## Computed mean nearest-neighbour distance and maximum zone-centre phonon frequency without LO shift of crystals that contain mercury

Here we have 8 crystals that contain mercury, and for each of them the mean nearest-neighbour distance and maximum zone-centre phonon frequency without LO shift as calculated with PET-OMat-S+D3(BJ). The calculations were run in UPET 0.3.1.

```
crystal,mean nearest-neighbour distance (Å),"max. phonon at Γ, no LO shift (cm⁻¹)"
Zn2HgS3 (R3m),2.36,338
Zn3HgSe4 (P3m1),2.48,234
Zn2HgTe2Se (I-4m2),2.60,192
HgTe (P3_221),2.75,167
Hg2SeS (P3m1),2.60,265
HgO (C2/c),2.07,547
Hg3TeS2 (P3m1),2.60,268
CdHgBr2Cl2 (P2_1/m),2.71,208
```

- The highest maximum zone-centre phonon frequency without LO shift in the table belongs to HgO, at 547 cm⁻¹, and the lowest to HgTe, at 167 cm⁻¹.
- On the whole, crystals with a higher maximum zone-centre phonon frequency without LO shift have a smaller mean nearest-neighbour distance, though there are exceptions.
- The tendency does not always hold. For Hg3TeS2 the maximum zone-centre phonon frequency without LO shift is 268 cm⁻¹, for Zn3HgSe4 it is 234 cm⁻¹. The mean nearest-neighbour distance of Hg3TeS2 is 2.60 Å, which is larger than the 2.48 Å of Zn3HgSe4.
- Averaged over the 3 crystals that contain tellurium, the maximum zone-centre phonon frequency without LO shift comes to 209 cm⁻¹. For the remaining crystals the mean is 318 cm⁻¹.